## Minimum direct gaps of crystals that contain magnesium: calculated values

The minimum direct gaps of 14 crystals that contain magnesium have been calculated with G0W0@PBE, using ABINIT. The results are collected in the following table. The structures used here had been relaxed beforehand with r2SCAN. The mean atomic mass is included for reference and follows from the formula rather than from the calculations.

| crystal | structure | mean atomic mass (u) | minimum direct gap (eV) |
|---|---|---|---|
| MgSnTeSe | P3m1 | 87 | 0.61 |
| NaMgBi | P4/nmm | 85 | 0.71 |
| CaMg2Bi2 | P-3m1 | 101 | 1.08 |
| CsMgBi | P4/nmm | 122 | 1.08 |
| Mg2CdN2 | P-3m1 | 38 | 1.35 |
| KMgAs | P4/nmm | 46 | 1.66 |
| KMgP | P4/nmm | 31 | 2.38 |
| MgPbTeSe | P3m1 | 110 | 2.49 |
| CaMg2N2 | P-3m1 | 23 | 3.18 |
| MgSe | wurtzite | 52 | 4.03 |
| Mg2SeS | P-4m2 | 40 | 4.31 |
| MgS | wurtzite | 28 | 5.12 |
| MgS | rock salt | 28 | 5.20 |
| MgHCl | P6_3/mmc | 20 | 5.59 |

Where the mean atomic mass is higher, the minimum direct gap is mostly smaller. An exception is found in MgPbTeSe and NaMgBi: the mean atomic mass of MgPbTeSe is higher (110 u against 85 u), yet its minimum direct gap is larger (2.49 eV against 0.71 eV). MgSe and Mg2CdN2 also depart from the tendency. Although a higher mean atomic mass is obtained for MgSe (52 u, compared with 38 u for Mg2CdN2), its minimum direct gap of 4.03 eV is larger than the 1.35 eV found for Mg2CdN2. Averaged over the 3 crystals that contain sulfur, the minimum direct gap is 4.88 eV, while the remaining crystals average 2.20 eV.